I ran LDA calculations in GPAW 26.7.0 for 10 point defects in crystals that contain silicon, and the table collects the resulting distance to the site's neighbours and maximum gap near the Fermi level.

| crystal | crystal structure | defect | mean distance to neighbours (Å) | max. gap near the Fermi level (eV) |
|---|---|---|---|---|
| HfSiO4 | I4_1/amd | Zr-doped, cell of 36 atoms | 2.1707 | 4.905 |
| Si5GeN8 | Pm | S-doped, cell of 42 atoms | 2.1017 | 3.583 |
| Si9Ge3N16 | P1 | C-doped, cell of 28 atoms | 1.8201 | 3.155 |
| SiO2 | P4_12_12 | 12.5% F | 2.0920 | 2.906 |
| SiC | zinc blende | 12.5% V | 1.9296 | 1.540 |
| Si4Ge5Sn | I-4 | Ga-doped, cell of 30 atoms | 2.4217 | 0.366 |
| Si7Ge | R3m | Ga-doped, +1% biaxial strain in the (0001) plane, cell of 32 atoms | 2.3917 | 0.233 |
| Si3Ge | C2/m | 25% P | 2.3494 | 0.229 |
| Si2Ge | P3m1 | As-doped, cell of 36 atoms | 2.4341 | 0.217 |
| SiGe | P3m1 | Sn-doped, cell of 36 atoms | 2.5261 | 0.214 |

Looking at the distance to the site's neighbours, the range runs from 1.8201 Å for C-doped Si9Ge3N16 up to 2.5261 Å for Sn-doped SiGe. Crystals with a larger maximum gap near the Fermi level tend to have a smaller distance to the site's neighbours, though this is a tendency rather than a strict rule. An example that does not fit is Zr-doped HfSiO4 against SiC with 12.5% V: 4.905 eV against 1.540 eV in maximum gap near the Fermi level, but 2.1707 Å against 1.9296 Å in distance to the site's neighbours, so the distance to the site's neighbours of Zr-doped HfSiO4 is larger. Splitting the table helps here: the 7 crystals that contain germanium average 2.2921 Å in distance to the site's neighbours, the others 2.0641 Å.